### Table of maximum atomic spin moment, maximum shift of a host atom and maximum gap near the Fermi level for hydrogen interstitials

The table below holds the maximum atomic spin moment, maximum shift of a host atom and maximum gap near the Fermi level of 8 hydrogen interstitials. All values were calculated with PBE in the unnamed plane-wave code.

| crystal | crystal structure | defect | max. spin moment of an atom (μB) | max. shift of a host atom (Å) | max. gap near the Fermi level (eV) |
|---|---|---|---|---|---|
| LaSc2GaO6 | R3 | H interstitial, cell of 41 atoms | 0.12 | 0.25 | 4.2 |
| LaYGeO5 | Pc | H interstitial, cell of 33 atoms | 0.13 | 0.85 | 2.3 |
| LiAgCl2 | Pmn2_1 | H interstitial, +0.5% biaxial strain in the (001) plane, cell of 33 atoms | 0.15 | 0.50 | 1.6 |
| Cs4PtIrF12 | P-3m1 | H interstitial, cell of 37 atoms | 0.37 | 0.67 | 0.4 |
| AlN | wurtzite | H interstitial, cell of 37 atoms | 0.43 | 0.04 | 1.7 |
| LiCoO2 | R-3m | H interstitial, +2% biaxial strain in the (0001) plane, cell of 29 atoms | 2.42 | 0.40 | 0.4 |
| NaFeF3 | Cmcm | H interstitial, cell of 31 atoms | 3.36 | 0.51 | 0.6 |
| MnS | R-3m | H interstitial, cell of 29 atoms | 4.07 | 0.48 | 0.5 |

Among the crystals, 3 contain oxygen. Their mean maximum gap near the Fermi level is 2.3 eV, that of the others 1.0 eV. The maximum gap near the Fermi level and the maximum atomic spin moment tend to move in opposite directions across the table. A counterexample is the H interstitial in NaFeF3, whose maximum gap near the Fermi level of 0.6 eV is larger than the 0.4 eV of the H interstitial in Cs4PtIrF12, while its maximum atomic spin moment, 3.36 μB, is larger than the 0.37 μB found for the H interstitial in Cs4PtIrF12.